Calculated density of states near the Fermi level and work function of films that contain zirconium

We ran vdW-DF-cx calculations in SIESTA for 8 films that contain zirconium. The table shows the resulting density of states near the Fermi level and work function. The relaxed structures come from PBEsol.

| crystal | crystal structure | film | DOS within 0.2 eV of the Fermi level (states/eV per atom) | work function (eV) |
|---|---|---|---|---|
| ZrTiN2(11-20) | P-6m2 | 6.1 Å | 0.56 | 2.99 |
| Zr2Si(101) | I4/mcm | 6.2 Å | 1.02 | 2.97 |
| Zr2NiPt(010) | Amm2 | 6.7 Å | 0.89 | 3.15 |
| ZrTa2C3(10-10) | P-3m1 | 5.5 Å | 0.53 | 4.22 |
| ZrCo2Si2(100) | I4/mmm | 3.7 Å | 0.90 | 4.44 |
| ZrHfN2(11-20) | P-6m2 | 6.3 Å | 0.56 | 3.26 |
| Zr2HfN3(001) | Immm | 9.6 Å | 0.35 | 2.28 |
| ZrNiGe2(100) | Pmn2_1 | 5.9 Å | 0.57 | 4.03 |

In this set, the work function does not follow the density of states near the Fermi level in any clear way. Zr2NiPt(010) and ZrCo2Si2(100) match closely in density of states near the Fermi level, at 0.89 states/eV per atom and 0.90 states/eV per atom. In work function they differ clearly, at 3.15 eV and 4.44 eV.